Crystals of space group Pna2_1: calculated minimum direct gaps

For 9 crystals of space group Pna2_1, the table reports minimum direct gaps as obtained from calculations with HSE06@PBE. These calculations were carried out in GPAW. All calculations start from structures that had been relaxed with r2SCAN. The mean atomic mass requires no calculation beyond the formula of each crystal.

| crystal | minimum direct gap (eV) | mean atomic mass (u) |
|---|---|---|
| BeSiN2 | 6.728 | 16 |
| ZnSiN2 | 5.202 | 30 |
| MgZnO2 | 3.918 | 30 |
| ZnGeN2 | 3.251 | 42 |
| AlAgO2 | 2.584 | 42 |
| MgGeP2 | 2.349 | 40 |
| InAgS2 | 1.587 | 72 |
| ZnSnN2 | 1.327 | 53 |
| MgGeSb2 | 0.937 | 85 |

In most cases, a higher mean atomic mass goes with a smaller minimum direct gap. A counterexample is found in ZnGeN2 and MgGeP2. With 42 u against 40 u, ZnGeN2 has the higher mean atomic mass. With 3.251 eV against 2.349 eV, its minimum direct gap is still larger than that of MgGeP2. The 4 crystals that contain nitrogen have a mean minimum direct gap of 4.127 eV. The remaining crystals average 2.275 eV. Across the table, the minimum direct gap is largest for BeSiN2 and smallest for MgGeSb2. The two values are 6.728 eV and 0.937 eV. Moving one element down its group gives the series ZnSiN2 5.202 eV, ZnGeN2 3.251 eV, ZnSnN2 1.327 eV. The minimum direct gap goes down with each step.